Each of the 6 crystals that contain oxygen in this table comes with its Poisson's ratio, elastic constant C12, elastic constant C11 and band gap, as calculated with LDA in CP2K 2026.2.

| crystal | Poisson's ratio | C12 (GPa) | C11 (GPa) | band gap (eV) |
|---|---|---|---|---|
| CsBiO3 (cubic perovskite) | 0.2119 | 40 | 198.88 | 0.000 |
| RbAsO3 (cubic perovskite) | 0.1455 | 63 | 266.41 | 0.000 |
| Zn3CdO4 (P-4m2) | 0.4010 | 94 | 204.69 | 0.170 |
| CdO (rock salt) | 0.3527 | 120 | 239.12 | 0.000 |
| Cu2O (Pn-3m) | 0.4927 | 135 | 150.66 | 0.550 |
| Al3GaO6 (R3) | 0.2534 | 166 | 463.65 | 4.945 |

There is a clear tendency here for a higher elastic constant C12 to come with a larger band gap. Not every crystal fits. CdO has an elastic constant C12 of 120 GPa and Zn3CdO4 one of 94 GPa, so the elastic constant C12 of CdO is higher. Yet the band gap of CdO is smaller: 0.000 eV against 0.170 eV.

Keep in mind that LDA tends to give band gaps smaller than those found in measurements.